## Density, Fermi velocity, basal-plane phonon-limited resistivity at 300 K and electron mean free path at 300 K of crystals that contain tungsten

Below, 13 crystals that contain tungsten are listed together with their density, Fermi velocity, basal-plane phonon-limited resistivity at 300 K and electron mean free path at 300 K. All values were computed in the unnamed plane-wave code with r2SCAN.

| crystal | structure | density (g/cm³) | mean Fermi velocity (×10⁵ m/s) | basal-plane phonon-limited resistivity at 300 K (μΩ cm) | electron mean free path at 300 K (nm) |
|---|---|---|---|---|---|
| V3W | P4/mmm | 10.1 | 4.0 | 18 | 3.09 |
| AlWMoC | P3m1 | 10.1 | 3.5 | 30 | 4.06 |
| NbWC2 | P-6m2 | 11.4 | 3.8 | 23 | 3.83 |
| TiAlW2 | P4/mmm | 11.7 | 4.4 | 33 | 5.98 |
| WP | NiAs type | 12.3 | 7.2 | 28 | 5.41 |
| Rh2WMo | P4/mmm | 13.8 | 7.4 | 7 | 12.54 |
| TaWMo | I4mm | 15.6 | 8.2 | 4 | 26.11 |
| TaWC | R3m | 15.9 | 5.4 | 20 | 5.09 |
| TaWC | P3m1 | 15.9 | 7.0 | 13 | 9.56 |
| RhW | P4/mmm | 16.3 | 7.9 | 7 | 12.86 |
| Ta2W | I4/mmm | 17.5 | 5.4 | 10 | 6.77 |
| TaW2 | CdI2 type | 18.5 | 7.4 | 4 | 22.40 |
| Pt3W | I4/mmm | 21.0 | 4.5 | 15 | 6.03 |

Electron mean free path at 300 K and basal-plane phonon-limited resistivity at 300 K are negatively correlated in this set: crystals whose electron mean free path at 300 K is longer mostly have a lower basal-plane phonon-limited resistivity at 300 K. TiAlW2 and V3W run counter to this tendency. With 5.98 nm, TiAlW2 has a longer electron mean free path at 300 K than V3W with 3.09 nm, but a higher basal-plane phonon-limited resistivity at 300 K: 33 μΩ cm compared with 18 μΩ cm. TiAlW2 and Pt3W have nearly the same electron mean free path at 300 K (5.98 nm and 6.03 nm) but clearly different basal-plane phonon-limited resistivities at 300 K (33 μΩ cm and 15 μΩ cm).